### Minimum direct gap and electron affinity in a set of films that contain tellurium

This table covers minimum direct gap and electron affinity for 9 films that contain tellurium. The numbers come from calculations. They were run in VASP with HSE06. The structures came from an earlier relaxation. That relaxation used r2SCAN.

```
crystal            crystal structure    film  minimum direct gap (eV)  electron affinity (eV)
GaIn3Te2Se2(100)                  C2  12.2 Å                      1.2                     4.4
Ge2TeSe(010)                      Cm   6.1 Å                      1.3                     4.2
Pb4Te2SeS(010)                  C2/m  11.0 Å                      0.8                     4.1
Sc2GeTe4(100)                  I-4m2   5.8 Å                      1.9                     3.8
Sn2Te5(010)                     C2/m   4.3 Å                      1.7                     3.7
HgCdTe2(11-20)                  P3m1   6.9 Å                      2.1                     3.7
Sc2Ge2Te4Se(010)                  Cm  11.5 Å                      1.9                     3.5
SnPbTe2(110)                  P4/mmm   6.4 Å                      1.3                     3.2
MgZnCd3Te5(11-20)                R3m   4.5 Å                      3.0                     3.1
```

The electron affinity tends to go against the minimum direct gap. Crystals whose minimum direct gap is larger mostly have an electron affinity that is smaller. An exception is Sc2GeTe4(100) compared with SnPbTe2(110). Its minimum direct gap is larger: 1.9 eV versus 1.3 eV. Its electron affinity is larger: 3.8 eV versus 3.2 eV. Among these crystals, GaIn3Te2Se2(100) has the largest electron affinity. MgZnCd3Te5(11-20) has the smallest one.